Worked example: band gap and effective electron mass of crystals of two elements

Consider the following 10 crystals of two elements. Their band gap and effective electron mass were calculated using GPAW at the r2SCAN level, and the results are given in the table. All geometries were taken from earlier relaxations with r2SCAN+D3(BJ). The mean atomic mass listed here is fixed by the formula and is not part of the computed data.

| crystal | structure | band gap (eV) | electron mass (mₑ) | mean atomic mass (u) |
|---|---|---|---|---|
| PbO | P4/nmm | 1.5 | 0.331 | 112 |
| HfS2 | CdI2 type | 1.4 | 0.612 | 81 |
| PF5 | P6_3/mmc | 8.6 | 0.677 | 21 |
| AsI3 | R-3 | 2.4 | 0.695 | 114 |
| BiF5 | P6_3/mmc | 3.0 | 0.699 | 51 |
| SbF5 | P6_3/mmc | 5.1 | 0.760 | 36 |
| AsF5 | P6_3/mmc | 5.8 | 0.819 | 28 |
| PtO2 | CdI2 type | 1.6 | 0.878 | 76 |
| BrF3 | Cmc2_1 | 2.7 | 1.444 | 34 |
| HfCl4 | P2/c | 4.4 | 2.519 | 64 |

Of all the crystals listed, PF5 has the largest band gap (8.6 eV) and HfS2 the smallest (1.4 eV). Crystals with a higher mean atomic mass tend, on the whole, to have a smaller band gap.

Compare AsI3 with HfS2. The mean atomic mass of AsI3 is higher (114 u against 81 u), while its band gap is larger (2.4 eV against 1.4 eV). A further case runs against the trend. For HfCl4 the mean atomic mass is 64 u and for BrF3 it is 34 u, so HfCl4 has the higher mean atomic mass. Even so, the band gap of HfCl4, 4.4 eV, is larger than the 2.7 eV of BrF3. Splitting the table, the mean band gap is 5.0 eV for the 5 crystals that contain fluorine and 2.3 eV for the remaining ones.